The table lists the distance to the site's neighbours and change in volume per atom of 13 point defects in crystals that contain arsenic, calculated with PET-OMat-S in UPET.

```
crystal,crystal structure,defect,mean distance to neighbours (Å),change in volume (%)
GaInAsP,R3m,"Te-doped, cell of 28 atoms",2.8224,3.0
Mg2AsN3,Cmc2_1,"P-doped, cell of 48 atoms",2.1729,2.7
Ga4As3P,R3m,"Sn-doped, cell of 32 atoms",2.5858,1.7
Mg3As2,P-3m1,"Si-doped, cell of 30 atoms",2.7267,0.3
BaNi2As2O8,R-3,"Ge-doped, cell of 52 atoms",1.7841,0.3
Ga3SbAs2,Imm2,10% S,2.5350,0.1
Li2MnCoAs2,P-4m2,"Ga-doped, cell of 24 atoms",2.7199,0.0
Al3AsP2,Imm2,11.1% S,2.4815,-0.6
AlGaIn2As2P2,Fmm2,"Fe-doped, cell of 32 atoms",2.3710,-0.6
Cd3As2,P4_2/nmc,"Si-doped, cell of 40 atoms",2.6016,-0.7
Ga4In2Sb5As,Pm,"Si-doped, cell of 24 atoms",2.6391,-1.8
Cd2As3I,C2/c,25% Se,2.6831,-2.6
Ga3In3As5P,P3m1,6.67% C,2.1655,-3.3
```

The change in volume per atom ranges from -3.3 % for Ga3In3As5P with 6.67% C to 3.0 % for Te-doped GaInAsP. The change in volume per atom does not follow the distance to the site's neighbours in any clear way here. Ga-doped Li2MnCoAs2 and Cd2As3I with 25% Se have nearly the same distance to the site's neighbours (2.7199 Å and 2.6831 Å) but clearly different values of the change in volume per atom (0.0 % and -2.6 %).